This table covers 9 films that contain germanium. The electron affinity, ionisation energy and band gap shown for each were computed with PBEsol, and the runs were done in GPAW with local orbitals. The crystal structures were relaxed beforehand with r2SCAN.

| crystal | crystal structure | film | electron affinity (eV) | ionisation energy (eV) | band gap (eV) |
|---|---|---|---|---|---|
| SiGeSn2(11-20) | P3m1 | 6.3 Å, H-capped | 3.22 | 4.8 | 1.63 |
| SiGe(10-10) | wurtzite | 6.8 Å, H-capped | 3.32 | 4.4 | 1.08 |
| GeSn(10-10) | wurtzite | 7.5 Å, H-capped | 3.52 | 4.4 | 0.84 |
| GeSn2Te2Se(11-20) | P3m1 | 4.3 Å | 3.71 | 4.6 | 0.93 |
| Ge6TeSe5(010) | Cm | 17.8 Å | 4.15 | 4.8 | 0.63 |
| Sc2GeTe4(100) | I-4m2 | 5.8 Å | 4.21 | 5.0 | 0.83 |
| MgGeP2(110) | I-42d | 4.1 Å | 4.30 | 5.7 | 1.38 |
| Ge2BiSbTe5(010) | Cm | 9.1 Å | 4.35 | 4.5 | 0.16 |
| CdGeP2(110) | I-42d | 6.1 Å | 4.74 | 5.4 | 0.63 |

On the whole, a larger electron affinity goes with a smaller band gap, but not in every case. The trend does not hold for MgGeP2(110) and GeSn(10-10). With 4.30 eV against 3.52 eV, MgGeP2(110) has the larger electron affinity, and still its band gap, at 1.38 eV, is larger than that of GeSn(10-10), at 0.84 eV. The electron affinity is largest for CdGeP2(110), with 4.74 eV, and smallest for SiGeSn2(11-20), with 3.22 eV. With almost equal electron affinity (4.30 eV for MgGeP2(110), 4.35 eV for Ge2BiSbTe5(010)), these two still differ clearly in band gap: 1.38 eV against 0.16 eV. The mean electron affinity is 3.48 eV for the 3 crystals that contain tin and 4.18 eV for all others.